## Results for crystals that contain germanium: minimum direct gaps

The following table holds calculated values of the minimum direct gaps for 14 crystals that contain germanium. The calculations were done with rev-vdW-DF2 in CP2K. The calculations were done on structures that had previously been relaxed with PBEsol. The mean atomic mass is listed for reference. It follows from the formula and is not a result of the calculations.

```
crystal	structure	mean atomic mass (u)	minimum direct gap (eV)
Si3GeO8	C2	23.7	4.788
SiGe3O8	R-3	31.2	1.569
Ge3N4	I-43d	39.1	1.798
In2Ge2O7	C2/m	44.3	1.959
GeS2	I-42d	45.6	2.571
HfGeO4	I4_1/a	52.5	4.383
GeSn5N8	Pm	55.6	0.430
SiGe3	P6_3mc	61.5	0.207
Ru2SiGe	P2_1	75.7	0.289
Hf5GeN8	Pm	76.9	1.435
Ge6Te3Se2S	C2/m	84.0	0.173
CsRb5Au2Ge8	Pmm2	96.0	0.931
Ge4Sn3Te3Se4	R3m	96.1	0.244
Cs2GeSnI6	R3m	121.9	0.307
```

Where the minimum direct gap is larger, the mean atomic mass is mostly lower. This does not hold for HfGeO4 and SiGe3O8. The minimum direct gap of HfGeO4 is larger (4.383 eV against 1.569 eV), but its mean atomic mass is higher, at 52.5 u against 31.2 u. Another case of this kind is given by CsRb5Au2Ge8 and SiGe3. The minimum direct gap of CsRb5Au2Ge8 is larger, at 0.931 eV against 0.207 eV, but the mean atomic mass of CsRb5Au2Ge8 is higher, with 96.0 u compared with 61.5 u for SiGe3.